## Calculated minimum direct gap, mean nearest-neighbour distance and density for crystals of space group P2_1/c

Listed below are the minimum direct gap, mean nearest-neighbour distance and density of 14 crystals of space group P2_1/c. The values were calculated with VASP 6.6.1 at the rVV10 level.

```
crystal    minimum direct gap (eV)  mean nearest-neighbour distance (Å)  density (g/cm³)
MgH6C2                       3.425                                 1.22            1.190
H4C5                         2.994                                 1.13            1.305
H11C19                       1.315                                 1.16            1.308
H3CCl                        5.131                                 1.23            1.417
H4CN2O                       4.463                                 1.10            1.429
HC2                          2.398                                 1.20            1.487
H10C14SNO                    1.268                                 1.18            1.523
H9C12S2NO                    2.493                                 1.21            1.560
H2C3S2                       1.228                                 1.32            1.805
H3C8NOF2                     0.917                                 1.24            1.861
H4SeCN2                      3.334                                 1.17            2.030
H3CBr                        4.123                                 1.27            2.394
TeH4CN2                      2.872                                 1.20            2.481
H3CI                         3.143                                 1.31            3.023
```

The minimum direct gaps range from 0.917 eV for H3C8NOF2 to 5.131 eV for H3CCl. The density and the minimum direct gap of the listed crystals do not appear to be correlated in any clear way. For the series H3CCl 5.131 eV, H3CBr 4.123 eV, H3CI 3.143 eV, obtained by moving one element down its group, each step is accompanied by a decrease in minimum direct gap.